### Elastic constant C11, elastic constant C12, mean nearest-neighbour distance and elastic constant C33 calculated for crystals that contain titanium

The table below gives elastic constant C11, elastic constant C12, mean nearest-neighbour distance and elastic constant C33 for 10 crystals that contain titanium. All values were obtained from SevenNet-l3i5+D3(BJ) calculations carried out in SevenNet 0.13.0.

```
crystal        structure  C11 (GPa)  C12 (GPa)  mean nearest-neighbour distance (Å)  C33 (GPa)
TiSnPb2O6           P4mm     250.27         82                               2.0694      124.3
TiSiC2            P6_3mc     271.30        115                               1.9286      262.9
Ca2TiMnO6         P4/mmm     297.12        115                               2.0528      300.1
Mg4Ti2SiGeO12         R3     342.53        155                               1.8867      276.0
Ti2NiPtGe2         P-4m2     231.73        123                               2.4547      235.4
ZrTiS4             P-3m1     130.42         30                               2.4911       50.8
TiSi4C5              R3m     338.85        115                               1.8949      369.0
MgTi2NiO6             R3     300.63        155                               1.9069      239.2
ScTi2TaO8            I-4     372.14        167                               1.8917      254.6
ZrTiZn2O6             R3     290.25        161                               1.9685      235.8
```

In general, the mean nearest-neighbour distance is smaller where the elastic constant C11 is higher, with some exceptions. Compared with TiSiC2, Ca2TiMnO6 has a higher elastic constant C11 (297.12 GPa versus 271.30 GPa) but a mean nearest-neighbour distance that is larger (2.0528 Å versus 1.9286 Å), contrary to the general tendency. The values of the mean nearest-neighbour distance span a range between Mg4Ti2SiGeO12, at 1.8867 Å, and ZrTiS4, at 2.4911 Å. These results do not indicate whether the crystals can all be made. Some of them have so far existed only on paper.